Crystals of space group Cmmm that contain copper: density, maximum zone-centre phonon frequency without LO shift and bulk modulus

Calculated values of density, maximum zone-centre phonon frequency without LO shift and bulk modulus are tabulated for 8 crystals of space group Cmmm that contain copper. The method is MACE-MPA-0 and the program MACE.

| crystal | density (g/cm³) | max. phonon at Γ, no LO shift (cm⁻¹) | bulk modulus (GPa) |
|---|---|---|---|
| SrCa2Cu3O6 | 5.00 | 539.7 | 122 |
| TaAl8CuRh2 | 5.19 | 367.6 | 116 |
| CoCuO4 | 5.43 | 578.6 | 154 |
| YNi4Cu | 7.71 | 289.5 | 136 |
| NiCu7 | 8.81 | 244.8 | 136 |
| TaAlCu | 10.05 | 313.9 | 147 |
| CoCu2Pt | 12.24 | 239.5 | 167 |
| Cu3Ir | 12.50 | 232.2 | 179 |

Where the bulk modulus is higher, the density is mostly higher too. The tendency does not hold for CoCuO4 and NiCu7. Although CoCuO4 has the higher bulk modulus of the two (154 GPa, 136 GPa), its density of 5.43 g/cm³ is lower than the 8.81 g/cm³ of NiCu7.